# Calculated density of states near the Fermi level, density and mean nearest-neighbour distance for crystals that contain gold

The density of states near the Fermi level, density and mean nearest-neighbour distance of 10 crystals that contain gold, calculated at the PBEsol level with GPAW, are listed in the table.

| crystal | structure | DOS within 0.2 eV of the Fermi level (states/eV per atom) | density (g/cm³) | mean nearest-neighbour distance (Å) |
|---|---|---|---|---|
| NiAu2Sn | F-43m | 0.535 | 14.28 | 2.7839 |
| InAu4Sb | C2 | 0.397 | 13.83 | 2.8432 |
| Ag2AuIr | Pmm2 | 0.694 | 15.63 | 2.7734 |
| InAuSn2 | P4/mmm | 0.385 | 9.71 | 3.0648 |
| AuSb2 | fluorite | 0.329 | 9.42 | 2.9323 |
| AlAuTe2 | P3m1 | 0.273 | 6.58 | 2.6437 |
| CoAuSn2 | P-3m1 | 0.554 | 10.81 | 2.6052 |
| AuBiTe4 | P2/m | 0.395 | 8.47 | 2.8292 |
| CuAuPdSn | Pmm2 | 0.385 | 12.55 | 2.7436 |
| In4AgAu3 | R3 | 0.277 | 11.65 | 2.8067 |

As a general tendency, crystals whose density of states near the Fermi level is higher also have a higher density. One counterexample is found in AuBiTe4, whose density of states near the Fermi level is higher than that of In4AgAu3 (0.395 states/eV per atom against 0.277 states/eV per atom) while its density is lower (8.47 g/cm³ against 11.65 g/cm³). Among the crystals listed, Ag2AuIr exhibits the highest density of states near the Fermi level, at 0.694 states/eV per atom, while AlAuTe2 exhibits the lowest, at 0.273 states/eV per atom.